### Maximum shift of a host atom and outward shift of the neighbours computed for point defects in crystals that contain cadmium

Calculated quantities: maximum shift of a host atom and outward shift of the neighbours. Set: 8 point defects in crystals that contain cadmium. Method: PET-OMat-S. Program: UPET 0.3.1.

```
crystal	crystal structure	defect	max. shift of a host atom (Å)	mean outward shift of neighbours (Å)
ZnCdCu2F8	Cccm	Cu vacancy (site 1 of 2), cell of 23 atoms	0.50	0.24
GaInCdO4	R3m	In vacancy, cell of 27 atoms	0.32	0.23
ZnCd2S3	Cmc2_1	Cd-on-Zn antisite, cell of 24 atoms	0.17	0.15
CdSnF6	R-3	Cd-on-Sn antisite, +1.2% biaxial strain in the (0001) plane, cell of 32 atoms	0.12	0.11
Cd2SeS	I-42d	Se-on-S antisite, cell of 40 atoms	0.09	0.09
Cd2TeSe	P3m1	Se vacancy, cell of 35 atoms	0.90	-0.04
MgZn2Cd2Te5	R3m	Zn vacancy (site 1 of 2), cell of 29 atoms	0.26	-0.04
Zn5CdS6	P3m1	S vacancy (site 1 of 6), cell of 35 atoms	0.52	-0.20
```

The largest maximum shift of a host atom in the table belongs to the Se vacancy in Cd2TeSe (0.90 Å), the smallest to the Se-on-S antisite in Cd2SeS (0.09 Å). The values of outward shift of the neighbours and maximum shift of a host atom in the table are not related in a clear way.